Crystals of space group Cmcm: Young's modulus, density and maximum zone-centre phonon frequency without LO shift

We take 16 crystals of space group Cmcm and compare their Young's modulus, density and maximum zone-centre phonon frequency without LO shift, calculated with PET-OMat-S using UPET 0.3.1. Mean atomic mass is read off the composition, so it is not a result of the runs.

```
crystal  Young's modulus (GPa)  density (g/cm³)  max. phonon at Γ, no LO shift (cm⁻¹)  mean atomic mass (u)
TiHS2                       83              3.1                                1057.3                 28.25
Li2FeO4                     59              2.9                                 845.3                 19.10
YMn2GeC                    179              6.6                                 704.1                 56.68
BaCoSeO                     65              5.6                                 602.1                 72.81
Fe3NiB2                    306              7.7                                 523.5                 41.31
BaCdSeO                     48              5.9                                 521.5                 86.18
CaSi6                      103              2.6                                 442.4                 29.80
NaPdSi2                     46              4.2                                 424.6                 46.40
TaCoCu                     191             12.7                                 370.7                101.14
CoRu                       314             11.0                                 329.4                 80.00
Fe2CoNi                    163              8.3                                 286.5                 57.33
Fe2CoPt                    146             11.9                                 265.8                 91.43
FeCo6Pt                    214             10.8                                 260.1                 75.57
ScZnCu                      99              5.9                                 224.5                 57.96
LaGa2Co                     54              7.1                                 218.2                 84.32
Na9Pb4                      18              4.3                                 165.8                 79.67
```

On the whole, the crystals with a higher density are also the ones with a higher Young's modulus. Take BaCdSeO and CaSi6: the density is higher for BaCdSeO (5.9 g/cm³ against 2.6 g/cm³), but the Young's modulus is lower (48 GPa against 103 GPa).